For this report, the densities of states near the Fermi level of 9 crystals that contain boron were calculated with WC using ABINIT 10.8.3, and the results are collected in the following table. These calculations start from crystal structures which had been relaxed with PBEsol beforehand. Unlike the other columns, the mean atomic mass was not calculated but taken from the formula of each crystal.

```
crystal     structure  mean atomic mass (u)  DOS within 0.2 eV of the Fermi level (states/eV per atom)
CrB2           P6/mmm                  24.5                                                      0.865
FeB2           P6/mmm                  25.8                                                      0.641
Li3Hf2Ir3B        R3m                 107.3                                                      0.635
Li3Zr2Ir3B        R3m                  87.9                                                      0.581
LuNi2B2C       I4/mmm                  54.3                                                      0.508
MoB2           P6/mmm                  39.2                                                      0.486
YNi2B2C        I4/mmm                  40.0                                                      0.483
TaB2           P6/mmm                  67.5                                                      0.325
LaB6            Pm-3m                  29.1                                                      0.131
```

Comparing the mean atomic mass with the density of states near the Fermi level, no clear relation between the two can be seen for these crystals. At 0.865 states/eV per atom, the density of states near the Fermi level of CrB2 is the highest in the table, whereas LaB6 has the lowest density of states near the Fermi level, with 0.131 states/eV per atom.